For 14 crystals that contain arsenic, the table gives density, mean nearest-neighbour distance and formation energy as calculated with PBEsol in Quantum ESPRESSO. The mean atomic mass is not a result of the calculations but follows directly from the formula.

```
crystal      structure  density (g/cm³)  mean atomic mass (u)  mean nearest-neighbour distance (Å)  formation energy (eV/atom)
Al3Ga3As2P4         Cm              3.7                 46.99                                 2.37                     -0.4469
Al6SbAs3P2          Cm              3.4                 47.53                                 2.42                     -0.4143
SrCoAsO2        P4/mmm              5.8                 50.69                                 2.23                     -0.7161
Al2GaAs2P           Cm              3.8                 50.75                                 2.40                     -0.4335
Mo2AsN            Pmm2              9.0                 70.21                                 2.32                     -0.1876
Al3GaBiAs3         R3m              4.9                 73.05                                 2.49                     -0.2184
MgSnAs2            R3m              4.4                 73.21                                 2.58                     -0.2153
GaIn2As2P         Imm2              5.3                 80.03                                 2.47                     -0.2301
Ga3SbAs2          P3m1              5.4                 80.13                                 2.48                     -0.2182
MoAs              Pnma              8.9                 85.44                                 2.53                     -0.2724
In5As3P2            C2              5.3                 86.08                                 2.57                     -0.1999
Ag3As         P6_3/mmc              9.1                 99.63                                 2.64                      0.1307
GaIn2Sb2As        Imm2              5.7                102.97                                 2.61                     -0.1100
GaIn2Sb2As        P3m1              5.6                102.97                                 2.65                     -0.0790
```

Crystals with a larger mean nearest-neighbour distance mostly have a higher mean atomic mass as well, though not without exceptions. Compare Al6SbAs3P2 with Mo2AsN: Al6SbAs3P2 has the larger mean nearest-neighbour distance, 2.42 Å against 2.32 Å, and still its mean atomic mass (47.53 u) is lower than that of Mo2AsN (70.21 u). GaIn2Sb2As (P3m1) shows the largest mean nearest-neighbour distance here (2.65 Å), SrCoAsO2 the smallest (2.23 Å). As with any calculation of this kind, there is no indication of whether all these crystals can be made. Some exist only on paper.